### Maximum shift of a host atom, outward shift of the neighbours and defect formation energy for a set of point defects in crystals that contain bismuth

The table below lists the maximum shift of a host atom, outward shift of the neighbours and defect formation energy of 8 point defects in crystals that contain bismuth, as calculated with MACE-MPA-0 in MACE.

```json
[
  {"crystal": "NaBiSeS", "crystal structure": "R3m", "defect": "Bi-on-Se antisite, cell of 28 atoms", "max. shift of a host atom (Å)": 0.21, "mean outward shift of neighbours (Å)": 0.08, "defect formation energy (eV)": 2.0},
  {"crystal": "Li4CuAgBi2", "crystal structure": "R3m", "defect": "Cu vacancy, cell of 31 atoms", "max. shift of a host atom (Å)": 0.25, "mean outward shift of neighbours (Å)": -0.07, "defect formation energy (eV)": -0.3},
  {"crystal": "Li3BiO4", "crystal structure": "P2/c", "defect": "Li vacancy (site 2 of 3), cell of 31 atoms", "max. shift of a host atom (Å)": 0.28, "mean outward shift of neighbours (Å)": 0.13, "defect formation energy (eV)": 4.0},
  {"crystal": "TlBiS2", "crystal structure": "R-3m", "defect": "S vacancy, cell of 27 atoms", "max. shift of a host atom (Å)": 0.15, "mean outward shift of neighbours (Å)": 0.10, "defect formation energy (eV)": 1.5},
  {"crystal": "Al4Bi2O9", "crystal structure": "Pbam", "defect": "Bi vacancy, cell of 29 atoms", "max. shift of a host atom (Å)": 0.46, "mean outward shift of neighbours (Å)": 0.22, "defect formation energy (eV)": 6.5},
  {"crystal": "Na3Bi", "crystal structure": "Fm-3m", "defect": "Na vacancy (next to 4 Bi and 4 Na), cell of 31 atoms", "max. shift of a host atom (Å)": 1.04, "mean outward shift of neighbours (Å)": -0.50, "defect formation energy (eV)": -0.2},
  {"crystal": "Bi2Sb2Te4SeS", "crystal structure": "–", "defect": "Te vacancy (site 4 of 4), sheet, cell of 19 atoms", "max. shift of a host atom (Å)": 0.22, "mean outward shift of neighbours (Å)": -0.04, "defect formation energy (eV)": 1.0},
  {"crystal": "CuBi", "crystal structure": "NiAs type", "defect": "Bi-on-Cu antisite, cell of 32 atoms", "max. shift of a host atom (Å)": 0.27, "mean outward shift of neighbours (Å)": 0.23, "defect formation energy (eV)": 1.1}
]
```

The table shows a broad tendency for the defect formation energy to follow the outward shift of the neighbours: where the outward shift of the neighbours is larger, the defect formation energy is usually higher too. The Bi-on-Cu antisite in CuBi departs from this tendency. Its outward shift of the neighbours is larger than that of the Bi-on-Se antisite in NaBiSeS (0.23 Å against 0.08 Å), yet its defect formation energy is lower (1.1 eV against 2.0 eV). The defect formation energy ranges from -0.3 eV for the Cu vacancy in Li4CuAgBi2 to 6.5 eV for the Bi vacancy in Al4Bi2O9. The defects considered are neutral, and their energies refer to atoms exchanged with the pure elements.